**Outward shift of the neighbours, maximum shift of a host atom and maximum gap near the Fermi level for a set of point defects in crystals that contain tungsten**

Each of the 12 point defects in crystals that contain tungsten below was calculated with r2SCAN+D3(BJ) in VASP, and the table gives the resulting outward shift of the neighbours, maximum shift of a host atom and maximum gap near the Fermi level.

| crystal | crystal structure | defect | mean outward shift of neighbours (Å) | max. shift of a host atom (Å) | max. gap near the Fermi level (eV) |
|---|---|---|---|---|---|
| WTeSe | P6_3mc | Te-on-Se antisite, cell of 24 atoms | 0.05 | 0.05 | 0.91 |
| WMoTe2SeS | Cm | Se-on-S antisite (site 1 of 2), cell of 24 atoms | 0.03 | 0.03 | 0.80 |
| W2Mo2TeS7 | P3m1 | W vacancy (site 1 of 2), cell of 35 atoms | 0.03 | 0.32 | 0.53 |
| WMoSeS3 | P3m1 | Se-on-S antisite (site 3 of 3), cell of 24 atoms | 0.02 | 0.03 | 0.96 |
| WMoSe4 | P-3m1 | W-on-Mo antisite, cell of 36 atoms | 0.00 | 0.00 | 1.03 |
| WMo3S8 | Pmm2 | W-on-Mo antisite (site 1 of 3), cell of 24 atoms | 0.00 | 0.01 | 1.00 |
| WSeS | P-3m1 | S vacancy (site 2 of 2), cell of 35 atoms | −0.03 | 0.05 | 0.39 |
| WMoSe2S2 | P3m1 | Se vacancy (site 4 of 4), cell of 35 atoms | −0.03 | 0.05 | 0.30 |
| WMoTeSe3 | P3m1 | Se-on-Te antisite, cell of 24 atoms | −0.03 | 0.03 | 0.93 |
| W2SeS3 | P3m1 | Se vacancy, cell of 23 atoms | −0.07 | 0.08 | 0.58 |
| W2Mo2Se7S | Pm | Se vacancy (site 4 of 7), cell of 23 atoms | −0.07 | 0.08 | 0.59 |
| W2TeSeS2 | P3m1 | Te vacancy, cell of 23 atoms | −0.10 | 0.13 | 0.34 |

The maximum gap near the Fermi level is largest for the W-on-Mo antisite in WMoSe4 (1.03 eV) and smallest for the Se vacancy in WMoSe2S2 (0.30 eV). Sorting by maximum shift of a host atom roughly sorts by maximum gap near the Fermi level as well, but in the opposite direction. This does not hold for the W vacancy in W2Mo2TeS7 against the Se vacancy in WMoSe2S2. With 0.32 Å its maximum shift of a host atom is larger than the 0.05 Å of the Se vacancy in WMoSe2S2, but its maximum gap near the Fermi level is larger: 0.53 eV compared with 0.30 eV. Taking only the 9 crystals that contain sulfur, the mean maximum gap near the Fermi level comes to 0.61 eV, against 0.96 eV for the remaining ones.